The table below collects the density of states near the Fermi level and volume per atom for 17 crystals of three elements, computed with r2SCAN in GPAW. Keep in mind that the mean atomic mass is not an output of the calculations, because the formula fixes it.

```
crystal                   mean atomic mass (u)  DOS within 0.2 eV of the Fermi level (states/eV per atom)  volume per atom (Å³)
TiNbRu2 (Heusler)                        85.73                                                      0.972                 15.15
VFeO3 (R3c)                              30.96                                                      0.880                 10.12
LiSc2Pt (Heusler)                        72.98                                                      0.754                 17.92
Nb2AlCu (Pmmm)                           69.09                                                      0.578                 15.79
InIrP (half-Heusler)                    112.67                                                      0.499                 18.55
PtSnO2 (R-3m)                            86.45                                                      0.438                 14.58
NbW2Mo2 (Cm)                            130.50                                                      0.436                 16.18
NbAlC (P4/nmm)                           43.97                                                      0.434                 13.09
ZnCdTe2 (P4/mmm)                        108.25                                                      0.418                 25.88
LiPt2Sn (Heusler)                       128.95                                                      0.403                 15.70
Ca2NbO4 (I4/mmm)                         33.87                                                      0.383                 13.44
BaWO3 (cubic perovskite)                 73.83                                                      0.338                 13.26
InAuGe (half-Heusler)                   128.14                                                      0.321                 22.19
TiVSi4 (F222)                            35.19                                                      0.312                 13.29
LaCuO3 (R-3c)                            50.09                                                      0.258                 11.55
LiMgH2 (P4/mmm)                           8.32                                                      0.197                 12.09
LiInO (P4/mmm)                           45.92                                                      0.129                 13.39
```

There's a trend here: go to a larger volume per atom and the mean atomic mass tends to be higher too. One exception is ZnCdTe2 against NbW2Mo2: ZnCdTe2 has the larger volume per atom (25.88 Å³ against 16.18 Å³), yet its mean atomic mass is lower, 108.25 u against 130.50 u. A pair worth pointing out is Nb2AlCu and LiPt2Sn, whose volume per atom is nearly equal at 15.79 Å³ and 15.70 Å³ while their mean atomic mass clearly isn't, at 69.09 u and 128.95 u.